Table: density, band gap and mean nearest-neighbour distance of crystals of 5 elements

We calculated density, band gap and mean nearest-neighbour distance for 12 crystals of 5 elements. The method was r2SCAN and the program was VASP 6.6.1. The results are collected in the table below. Unlike the other columns, the mean atomic mass was not computed. It is simply read off from the formula.

| crystal | structure | density (g/cm³) | band gap (eV) | mean nearest-neighbour distance (Å) | mean atomic mass (u) |
|---|---|---|---|---|---|
| VPb2Se2ClO8 | P2_1 | 5.9 | 1.54 | 1.90 | 56.2 |
| MgHfZnSnO6 | R3 | 7.1 | 3.85 | 2.01 | 48.3 |
| ZrHfTi2Mo2N6 | Pm | 8.4 | 0.00 | 2.11 | 53.4 |
| BaLiLaTeO6 | F-43m | 6.6 | 4.00 | 2.11 | 50.7 |
| BaSrHfSnO6 | P4/n | 7.4 | 4.90 | 2.20 | 61.8 |
| TaNb4VC2N4 | Cm | 8.8 | 0.00 | 2.21 | 57.0 |
| AlGa2InAs3P | Pm | 4.8 | 1.20 | 2.44 | 67.1 |
| CsRb3Ag2Bi2F12 | P-4m2 | 5.2 | 2.93 | 2.46 | 62.5 |
| Al2In2SbAs2P | Amm2 | 4.6 | 0.69 | 2.51 | 73.3 |
| AlGa2In5Sb5P3 | Pm | 5.1 | 0.00 | 2.57 | 90.1 |
| AlGaIn2Sb3As | Amm2 | 5.2 | 0.26 | 2.63 | 95.8 |
| CsNaYTlCl6 | F-43m | 3.7 | 4.82 | 2.85 | 66.2 |

On the whole, a larger mean nearest-neighbour distance goes with a higher mean atomic mass in this table. A few crystals may not follow this. BaLiLaTeO6 and VPb2Se2ClO8 go against this tendency. BaLiLaTeO6 has the larger mean nearest-neighbour distance of the two (2.11 Å and 1.90 Å), but its mean atomic mass of 50.7 u is lower than that of VPb2Se2ClO8, which is 56.2 u. The same kind of exception appears for CsNaYTlCl6 and Al2In2SbAs2P. Although CsNaYTlCl6 has the larger mean nearest-neighbour distance of the two (2.85 Å against 2.51 Å), its mean atomic mass of 66.2 u is lower than that of Al2In2SbAs2P, which is 73.3 u. Of all the crystals here, CsNaYTlCl6 has the largest mean nearest-neighbour distance, with 2.85 Å. The smallest mean nearest-neighbour distance is found for VPb2Se2ClO8, with 1.90 Å.